### Crystals that contain sulfur, calculated band gap, density of states near the Fermi level and mean nearest-neighbour distance

The table lists band gap, density of states near the Fermi level and mean nearest-neighbour distance for 12 crystals that contain sulfur, calculated with PBEsol in VASP.

| crystal | structure | band gap (eV) | DOS within 0.2 eV of the Fermi level (states/eV per atom) | mean nearest-neighbour distance (Å) |
|---|---|---|---|---|
| AlFeAs2S6 | R3m | 0.0 | 0.4 | 2.273 |
| NaPrS2 | R-3m | 0.0 | 2.0 | 2.830 |
| BiSbS3 | C2/m | 0.0 | 0.2 | 2.511 |
| MgCu2SeS2 | I-4m2 | 0.0 | 0.6 | 2.282 |
| SrCd2S3 | Cmmm | 0.0 | 0.1 | 2.615 |
| Sb2S3 | Immm | 0.0 | 0.6 | 2.710 |
| Li2NbOsS6 | R-3 | 0.0 | 0.7 | 2.360 |
| V2SeS | Pmmn | 0.0 | 0.9 | 2.348 |
| Ni3S2 | R32 | 0.0 | 0.4 | 2.218 |
| CuBiS2 | R3m | 0.0 | 0.5 | 2.383 |
| Bi2P2S3 | R-3m | 0.0 | 0.3 | 2.683 |
| Nb4BCS2 | P-3m1 | 0.0 | 0.4 | 2.307 |

The mean nearest-neighbour distance and the density of states near the Fermi level show no clear relation in this table.

PBEsol usually gives band gaps smaller than those measured.